Calculated density of states near the Fermi level and work function of films that contain aluminium

Using SIESTA at the vdW-DF-cx level, we have calculated the density of states near the Fermi level and work function of 8 films that contain aluminium. The results are collected in the table below. Structural relaxation was carried out beforehand at the PBE level.

```
crystal         crystal structure    film  DOS within 0.2 eV of the Fermi level (states/eV per atom)  work function (eV)
TiAl2(001)               I4_1/amd  12.2 Å                                                       0.48                 4.0
Ti2AlGa(110)                 Pmmm  11.6 Å                                                       1.08                 4.1
Al4RuMo(100)                 Cmmm   4.5 Å                                                       0.92                 4.3
Al4CuIr(100)                 I422   9.1 Å                                                       0.38                 4.1
Al4SiC2(11-20)               R-3m   8.9 Å                                                       0.07                 4.0
Al4P2S3(11-20)              P-6m2  15.1 Å                                                       0.15                 4.8
Al2NiRu(110)               P4/mmm   6.4 Å                                                       0.52                 4.7
Ba3Al2Si2(010)               Immm  10.2 Å                                                       0.63                 1.3
```

Al4P2S3(11-20) shows the largest work function of the set (4.8 eV). At the other end lies Ba3Al2Si2(010), with 1.3 eV. Comparison of the density of states near the Fermi level with the work function reveals no consistent trend across these crystals.